Table of formation energy, band gap and volume per atom for 7 crystals that contain scandium. The calculations were done in VASP with PBEsol.

```json
[
  {"crystal": "Sc4Cu3AgO8", "structure": "R-3m", "formation energy (eV/atom)": -2.403, "band gap (eV)": 2.117, "volume per atom (Å³)": 12.860},
  {"crystal": "ScAgS2", "structure": "I-42d", "formation energy (eV/atom)": -1.104, "band gap (eV)": 1.625, "volume per atom (Å³)": 23.227},
  {"crystal": "Sc5B2N7", "structure": "C2/m", "formation energy (eV/atom)": -1.267, "band gap (eV)": 0.608, "volume per atom (Å³)": 10.799},
  {"crystal": "ScNiAs", "structure": "half-Heusler", "formation energy (eV/atom)": -1.034, "band gap (eV)": 0.472, "volume per atom (Å³)": 15.928},
  {"crystal": "Sc2TaNbRu4", "structure": "P4/mmm", "formation energy (eV/atom)": -0.551, "band gap (eV)": 0.000, "volume per atom (Å³)": 15.549},
  {"crystal": "LiSc3Pd4", "structure": "Im-3m", "formation energy (eV/atom)": -0.768, "band gap (eV)": 0.000, "volume per atom (Å³)": 16.502},
  {"crystal": "Sc2AlSb3", "structure": "P-6m2", "formation energy (eV/atom)": -0.535, "band gap (eV)": 0.000, "volume per atom (Å³)": 24.512}
]
```

There is a general tendency for a larger band gap to come with a lower formation energy. ScAgS2 and Sc5B2N7 don't fit this. The band gap of ScAgS2 is larger (1.625 eV vs. 0.608 eV), but its formation energy of -1.104 eV/atom is higher than the -1.267 eV/atom of Sc5B2N7.